**Comparing outward shift of the neighbours and maximum shift of a host atom across phosphorus vacancies in crystals that contain phosphorus**

We calculated the outward shift of the neighbours and maximum shift of a host atom of 10 phosphorus vacancies in crystals that contain phosphorus with PBE. The calculations were run in GPAW. The results are in the table.

| crystal | crystal structure | defect | mean outward shift of neighbours (Å) | max. shift of a host atom (Å) |
|---|---|---|---|---|
| Ga4As3P | R3m | P vacancy, cell of 31 atoms | −0.09 | 0.46 |
| Al6AsP5 | Pmm2 | P vacancy (site 2 of 3), cell of 23 atoms | −0.19 | 0.41 |
| NbP | I4_1md | P vacancy, cell of 35 atoms | 0.01 | 0.05 |
| GaAlP2 | R3m | P vacancy (next to 3 Ga and 1 P), cell of 27 atoms | −0.10 | 0.39 |
| Ca3PI3 | Pm-3m | P vacancy, cell of 27 atoms | 0.29 | 0.29 |
| Al2AsP | R3m | P vacancy (site 2 of 2), cell of 31 atoms | −0.12 | 0.35 |
| SiGe5AsP5 | – | P vacancy (site 2 of 5), sheet, cell of 35 atoms | −0.10 | 0.42 |
| BP | wurtzite | P vacancy, cell of 35 atoms | 0.14 | 0.15 |
| Cd2PI | P3m1 | P vacancy, cell of 35 atoms | −0.40 | 2.76 |
| AlIn2P3 | P3m1 | P vacancy (next to 4 In), cell of 23 atoms | −0.21 | 0.42 |

- The P vacancy in Cd2PI has the largest maximum shift of a host atom in the table, at 2.76 Å. The P vacancy in NbP has the smallest maximum shift of a host atom, at 0.05 Å.
- Crystals with a larger outward shift of the neighbours mostly have a smaller maximum shift of a host atom. This is a trend, not a strict rule.
- The P vacancy in Ga4As3P does not fit the trend when compared with the P vacancy in Al6AsP5. It has the larger outward shift of the neighbours of the two (−0.09 Å and −0.19 Å). However, its maximum shift of a host atom is larger (0.46 Å and 0.41 Å).